# Computed density and density of states near the Fermi level for crystals that contain palladium

The table below lists the density and density of states near the Fermi level of 15 crystals that contain palladium, as calculated with PW91 in SIESTA 5.4.2.

| crystal | structure | density (g/cm³) | DOS within 0.2 eV of the Fermi level (states/eV per atom) |
|---|---|---|---|
| FePd | R-3m | 9.7 | 0.9 |
| ScZnAlPd | F-43m | 6.2 | 0.4 |
| MgPdF4 | Cmmm | 4.4 | 0.8 |
| TiPd2IrSi4 | Pm | 7.9 | 0.3 |
| CaPd5 | P6/mmm | 8.6 | 0.9 |
| PdSi | rock salt | 6.8 | 0.5 |
| NiPd | R-3m | 10.3 | 1.6 |
| MnPd | R-3m | 8.7 | 0.7 |
| InPd | CsCl type | 10.0 | 0.4 |
| Co2PdSi6 | Immm | 5.1 | 0.3 |
| InCuPd2 | P-6m2 | 8.8 | 0.2 |
| Rb2AgPdF6 | I4/mmm | 4.8 | 0.4 |
| Ag2PdSn | Pmm2 | 9.9 | 0.4 |
| LiZnPd2 | Heusler | 8.6 | 0.2 |
| Ni2PdPtSi4 | Pm | 7.9 | 0.3 |

The density ranges from 4.4 g/cm³ for MgPdF4 to 10.3 g/cm³ for NiPd. The data do not show any evident connection between the density of states near the Fermi level and the density.

It remains outside the scope of such calculations to show whether all these crystals can be made, and some are known only on paper.